Project table of crystals that contain fluorine with density, band gap and volume per atom

For this entry we calculated the density, band gap and volume per atom of 11 crystals that contain fluorine, using AM05 as implemented in VASP. No calculation is needed for the mean atomic mass: it follows from the chemical formula.

```
crystal,structure,density (g/cm³),band gap (eV),volume per atom (Å³),mean atomic mass (u)
Hf2Pb2N3F3,Pmmm,10.00,0.00,14.5,87
SiPbN2F2,Cmmm,6.88,0.00,12.1,50
TlF,rock salt,8.50,2.09,21.8,112
Rb2NaBiF6,P4/mmm,4.32,3.34,19.9,52
TiTl2F6,P-3m1,6.33,3.89,16.6,63
K2TiF6,P-3m1,2.91,4.87,15.2,27
BaClF,P4/nmm,4.52,5.41,23.5,64
CaMg3F8,Pm-3m,3.35,6.31,10.9,22
CaMgF4,P4/mmm,3.30,6.37,11.8,23
MgF2,fluorite,3.42,6.39,10.1,21
K2NaScF6,Fm-3m,2.77,6.92,15.6,26
```

Of all the entries, BaClF has the largest volume per atom, at 23.5 Å³, and MgF2 has the smallest, at 10.1 Å³. If you sort by volume per atom, you will see the mean atomic mass climb along with it for most of the crystals, though not for every one. Take Rb2NaBiF6 (volume per atom 19.9 Å³, mean atomic mass 52 u) and Hf2Pb2N3F3 (volume per atom 14.5 Å³, mean atomic mass 87 u). The first has the larger volume per atom, but its mean atomic mass is lower, which goes against the trend. K2NaScF6 and SiPbN2F2 likewise do not follow the tendency. Although K2NaScF6 has the larger volume per atom of the two (15.6 Å³ versus 12.1 Å³), K2NaScF6 has a lower mean atomic mass, with 26 u versus 50 u for SiPbN2F2.